Below you will find 16 crystals that contain titanium. Their volume per atom, formation energy and density were calculated with PET-OMAD-S, and UPET 0.3.1 was the program used. Keep in mind that the mean atomic mass needs no calculation of this kind, since the formula already fixes it.

```
crystal	volume per atom (Å³)	formation energy (eV/atom)	mean atomic mass (u)	density (g/cm³)
TiPt3 (Cu3Au type)	14.80	-0.8817	158.3	17.76
TiPt (Pmma)	15.07	-0.9499	121.5	13.39
Hf2TiN3 (C2/c)	10.74	-1.9301	74.5	11.52
TiTa5Si3C3 (Cm)	13.60	-0.4650	89.4	10.91
TiTaSi2 (Cmmm)	14.98	-0.4464	71.2	7.90
Ti2Mo2CN (Imm2)	12.20	-0.7394	52.3	7.12
TiNbN2 (P4/mmm)	9.97	-1.5605	42.2	7.03
Ti4V3N7 (C2/m)	8.93	-1.6309	31.6	5.87
TiSnSe4 (Imma)	23.92	-0.6904	80.4	5.58
Ti2AlCu (P4/mmm)	14.70	-0.2390	46.6	5.26
Ti3V3Al2C4 (P3m1)	11.46	-0.7320	33.2	4.81
Ti3NbAl4 (P4/mmm)	15.91	-0.3860	43.1	4.49
TiC (zinc blende)	12.86	-0.1169	29.9	3.87
TiSi5C6 (P3m1)	10.77	-0.1998	21.7	3.34
K2TiAs2 (Ibam)	30.68	-0.6222	55.2	2.99
TiBe12 (I4/mmm)	8.50	-0.1513	12.0	2.35
```

Next, compare mean atomic mass and density. In this table, a higher mean atomic mass usually goes along with a higher density. Looking closely, K2TiAs2 and Ti4V3N7 do not fit the pattern. The mean atomic mass is 55.2 u for K2TiAs2 and 31.6 u for Ti4V3N7, while the density is 2.99 g/cm³ for K2TiAs2 and 5.87 g/cm³ for Ti4V3N7, so the density of K2TiAs2 is lower. How can K2TiAs2 be less dense than Ti4V3N7 when its atoms are heavier? Each atom takes up more room, 30.68 Å³ against 8.93 Å³. Since density is mean atomic mass over volume per atom, that difference in volume is what decides it. Likewise, comparing TiSnSe4 and Ti2Mo2CN shows that the tendency does not always hold. The mean atomic mass is higher for TiSnSe4 (80.4 u) than for Ti2Mo2CN (52.3 u), but the density is lower for TiSnSe4 (5.58 g/cm³) than for Ti2Mo2CN (7.12 g/cm³). Compare the volumes per atom: 23.92 Å³ for TiSnSe4 and 12.20 Å³ for Ti2Mo2CN. This explains why TiSnSe4 is the less dense crystal even though its atoms are heavier, because density is mean atomic mass divided by volume per atom. Looking down the column, TiPt3 has the highest density in the table (17.76 g/cm³), while TiBe12 has the lowest (2.35 g/cm³).